Below are 7 crystals of space group P4_2/mmc with their elastic constant C44, Debye temperature and volume per atom, each calculated with PET-OMat-S using UPET.

| crystal | C44 (GPa) | elastic Debye temperature (K) | volume per atom (Å³) |
|---|---|---|---|
| PdSe | 9 | 162 | 22.6 |
| CuO | 12 | 304 | 11.1 |
| NiS | 11 | 295 | 15.8 |
| SnSe | 4 | 124 | 31.2 |
| PdO | 34 | 322 | 12.9 |
| PtS | 32 | 232 | 19.0 |
| PtSe | 25 | 192 | 22.2 |

- No crystal here exceeds SnSe in volume per atom (31.2 Å³), and none falls below CuO (11.1 Å³).
- Crystals with a higher Debye temperature tend to have a smaller volume per atom, though not in every case.
- Against the trend, the volume per atom of PdO is larger than that of CuO, 12.9 Å³ against 11.1 Å³, although its Debye temperature is higher, 322 K against 304 K.
- The mean volume per atom is 25.3 Å³ for the 3 crystals that contain selenium and 14.7 Å³ for all other entries.